### Point defects in crystals that contain phosphorus: change in volume per atom and distance to the site's neighbours

This table holds calculated change in volume per atom and distance to the site's neighbours for 18 point defects in crystals that contain phosphorus. The method is MACE-MPA-0, and the program is MACE 0.3.16.

| crystal | crystal structure | defect | change in volume (%) | mean distance to neighbours (Å) |
|---|---|---|---|---|
| MnP4 | P-1 | Pb-doped, cell of 30 atoms | 3.62 | 2.52 |
| Ga4PN3 | P-43m | Si-doped, cell of 32 atoms | 3.22 | 2.36 |
| Al5InP6 | C222 | Te-doped, cell of 24 atoms | 2.54 | 2.72 |
| SrCuP | P6_3/mmc | Ge-doped, cell of 24 atoms | 2.22 | 2.48 |
| B6P5N | Cm | Ge-doped, cell of 48 atoms | 1.68 | 1.89 |
| AlGaSbP | R3m | Pb-doped, cell of 28 atoms | 1.49 | 2.80 |
| Al4GaSb3P2 | R3m | Ge-doped, cell of 30 atoms | 1.19 | 2.53 |
| TaNbP2 | Imm2 | Zr-doped, cell of 36 atoms | 1.00 | 2.56 |
| K4ZnP2 | R-3m | Ag-doped, +3% biaxial strain in the (0001) plane, cell of 28 atoms | 0.95 | 2.39 |
| Al5GaP6 | C222 | Se-doped, cell of 24 atoms | 0.89 | 2.54 |
| NbAsP | C2/m | Cl-doped, cell of 36 atoms | 0.71 | 2.47 |
| Al5As4P | R3m | Sn-doped, cell of 30 atoms | 0.62 | 2.62 |
| Al4SbAs2P | Pmm2 | Se-doped, cell of 32 atoms | 0.57 | 2.57 |
| GaIn3As2P2 | P-4m2 | Ge-doped, cell of 32 atoms | 0.53 | 2.56 |
| Al2AsP | P3m1 | Ga-doped, cell of 48 atoms | 0.04 | 2.45 |
| CdSiP2 | I-42d | Mg-doped, cell of 32 atoms | −0.50 | 2.56 |
| Al5Sb2As2P | Cm | Ge-doped, cell of 30 atoms | −1.09 | 2.49 |
| B3Sb2P | P3m1 | S-doped, +1% biaxial strain in the (0001) plane, cell of 24 atoms | −2.48 | 2.10 |

Here distance to the site's neighbours says little about change in volume per atom.